Defect formation energy and maximum shift of a host atom for point defects in crystals that contain nitrogen

Here are defect formation energy and maximum shift of a host atom for 14 point defects in crystals that contain nitrogen. The calculations used PET-OMAD-S and were carried out in UPET 0.3.1.

```
crystal,crystal structure,defect,defect formation energy (eV),max. shift of a host atom (Å)
ScN,rock salt,"H interstitial, cell of 33 atoms",0.804,0.12
InN,rock salt,"C interstitial, cell of 33 atoms",3.719,0.64
ZrN,NiAs type,"H interstitial, cell of 37 atoms",0.531,0.04
CrMoCN,P-6m2,"N interstitial, cell of 33 atoms",2.943,0.54
TaNbIn2N4,P-6m2,"In-on-Nb antisite, cell of 32 atoms",4.718,0.08
Y2AlInN4,R3m,"Y interstitial, cell of 33 atoms",3.130,2.22
Al4PN3,P-43m,"H interstitial, cell of 65 atoms",0.266,1.02
YIn3N4,Pm-3m,"In-on-Y antisite, cell of 32 atoms",3.628,0.04
AlIn2As2N,Imm2,"H interstitial, cell of 31 atoms",-0.474,1.05
In4P3N,P-43m,"N vacancy, cell of 31 atoms",1.022,0.06
HfTiCN,R3m,"Hf vacancy, cell of 63 atoms",5.621,0.09
SiGe4SnN8,Pm,"Cu interstitial, cell of 29 atoms",1.230,0.39
TaN,NiAs type,"H interstitial, cell of 37 atoms",1.333,0.10
MgGeSbN,P3m1,"Ge vacancy, cell of 35 atoms",2.006,0.40
```

The defect formation energy ranges from −0.474 eV for the H interstitial in AlIn2As2N to 5.621 eV for the Hf vacancy in HfTiCN. Knowing the maximum shift of a host atom of a crystal here says little about its defect formation energy.

The defects here are neutral. Atoms are exchanged with the pure elements in computing their energies.